The table below lists volume per atom, density and band gap for 9 crystals of space group P-6m2, all calculated with r2SCAN in the unnamed plane-wave code.

| crystal | volume per atom (Å³) | density (g/cm³) | band gap (eV) |
|---|---|---|---|
| BAs | 19.61 | 3.63 | 0.8 |
| Mn3Sb2 | 19.26 | 7.04 | 0.0 |
| Ti3Al | 17.02 | 4.16 | 0.0 |
| RbCdCO3F | 14.59 | 4.50 | 2.4 |
| KCdCO3F | 13.91 | 3.93 | 2.7 |
| Al2O3 | 10.82 | 3.13 | 5.7 |
| TaN | 10.77 | 15.03 | 0.0 |
| WC | 10.42 | 15.61 | 0.0 |
| BN | 9.29 | 2.22 | 5.0 |

The 3 crystals that contain oxygen have a mean band gap of 3.6 eV. The others average 1.0 eV. Crystals with a higher density tend to have a smaller band gap. Compared with BAs, RbCdCO3F has a higher density, 4.50 g/cm³ against 3.63 g/cm³. Even so, its band gap of 2.4 eV is larger than that of BAs, 0.8 eV.